This table covers 9 crystals that contain yttrium. For each crystal it gives effective hole mass, band gap and effective electron mass. The values come from GLLB-SC calculations run in GPAW. The crystal structures were relaxed beforehand with r2SCAN.

| crystal | structure | hole mass (mₑ) | band gap (eV) | electron mass (mₑ) |
|---|---|---|---|---|
| Y2TaNbO8 | P2 | 2.014 | 6.10 | 5.00 |
| YGaN2 | P-4m2 | 1.598 | 1.55 | 0.24 |
| Y2O3 | P2_1/m | 1.509 | 5.86 | 0.96 |
| Y2Sc3Al3N8 | Cm | 0.851 | 2.42 | 0.56 |
| YGaP2 | P-4m2 | 0.751 | 1.01 | 0.40 |
| YScIn2N4 | Cm | 0.688 | 2.20 | 0.19 |
| Y2CdS4 | spinel | 0.635 | 2.52 | 0.27 |
| Y2CdSe4 | spinel | 0.453 | 1.67 | 0.20 |
| YTlS2 | R-3m | 0.384 | 2.82 | 0.96 |

In this table, a larger band gap tends to go with a larger effective electron mass. The tendency has exceptions. The tendency does not hold for every pair. For YScIn2N4, the band gap is larger than for YGaP2 (2.20 eV and 1.01 eV), but the effective electron mass is smaller (0.19 mₑ and 0.40 mₑ). The band gap ranges from 1.01 eV for YGaP2 to 6.10 eV for Y2TaNbO8.

Some of the crystals listed exist only on paper. These calculations cannot show whether all of them can be made.